### A table of crystals of space group Pmn2_1 with their lattice parameter a and formation energy

The table below lists the lattice parameter a and formation energy of 17 crystals of space group Pmn2_1, all calculated with PET-MAD-S 1.6+D3(BJ) in UPET.

```
crystal,a (Å),formation energy (eV/atom)
ZnCdTe2,4.4098,-0.5388
AlInSbAs,4.3192,-0.3179
In2TeS,4.1991,-0.5497
Sb2SeSI2,4.1168,-0.5107
Sb4Te3Se3,4.1061,-0.1912
Bi2S2BrCl,4.0413,-0.8402
LiSbBr2F2,4.0042,-1.9224
In4Se3S,3.9753,-0.6910
CuSbBr2F2,3.8335,-1.2786
TaIrTe4,3.8293,-0.4295
Al2SeS,3.6939,-0.8635
SbAsS3,3.6920,-0.2820
NbIr2BiS8,3.5387,-0.6524
MoTeSe,3.3520,-0.4504
Mo2Se3S,3.2708,-0.8298
LiAgH2,3.1008,-0.0880
RuAsP,2.9213,-0.6008
```

If we sort the crystals by lattice parameter a, the formation energy values come out in no recognisable order.